### Densities of crystals of space group Imm2

We calculate the densities of 8 crystals of space group Imm2 with PET-OMat-S in UPET 0.3.1 and collect the values in the table below. The mean atomic mass is not a result of the calculations but follows from the formula.

| crystal | mean atomic mass (u) | density (g/cm³) |
|---|---|---|
| Mg4ZnSe2S3 | 41.67 | 2.892 |
| Al3SbP2 | 44.11 | 3.109 |
| Ca2MgCuPd | 54.89 | 3.960 |
| Al2GaIn2As5 | 72.79 | 4.680 |
| AlGa2Sb3 | 88.62 | 4.890 |
| NiPdPtSi6 | 58.74 | 6.353 |
| SnBi2Se2S | 121.11 | 7.412 |
| FeCoTe2 | 92.49 | 8.479 |

Mg4ZnSe2S3 shows the lowest density, 2.892 g/cm³, and FeCoTe2 the highest, 8.479 g/cm³. A higher density tends to go with a higher mean atomic mass.

Compare NiPdPtSi6 with Al2GaIn2As5: NiPdPtSi6 has the higher density (6.353 g/cm³ versus 4.680 g/cm³) but the lower mean atomic mass (58.74 u versus 72.79 u). Why is Al2GaIn2As5 less dense despite its heavier atoms? Each atom of Al2GaIn2As5 occupies 25.829 Å³, while an atom of NiPdPtSi6 occupies 15.355 Å³, and this larger volume outweighs the higher mass.